Crystals of space group P3m1, net spin moment per atom and formation energy

This entry collects net spin moment per atom and formation energy of 7 crystals of space group P3m1. We calculated everything with PBEsol, using VASP.

| crystal | net moment per atom (μB) | formation energy (eV/atom) |
|---|---|---|
| Sr3ZrHfRuO9 | 0.133 | -2.93 |
| CeLuO3 | 0.200 | -3.50 |
| CoNiCu3Pt | 0.359 | 0.03 |
| CrPb2TeSe2 | 0.535 | -0.30 |
| NbAl2Co8Ag | 0.604 | -0.11 |
| Co2TeO | 0.653 | -0.29 |
| MnFeCo9Pt | 1.597 | 0.05 |

There is a general tendency for a larger net spin moment per atom to come with a higher formation energy. Co2TeO and CoNiCu3Pt don't fit this. The net spin moment per atom of Co2TeO is larger (0.653 μB vs. 0.359 μB), but its formation energy of -0.29 eV/atom is lower than the 0.03 eV/atom of CoNiCu3Pt.

Mean formation energy: -0.08 eV/atom for the 4 crystals that contain cobalt, -2.24 eV/atom for all others. Of all crystals in the table, MnFeCo9Pt has the highest formation energy (0.05 eV/atom) and CeLuO3 the lowest formation energy (-3.50 eV/atom).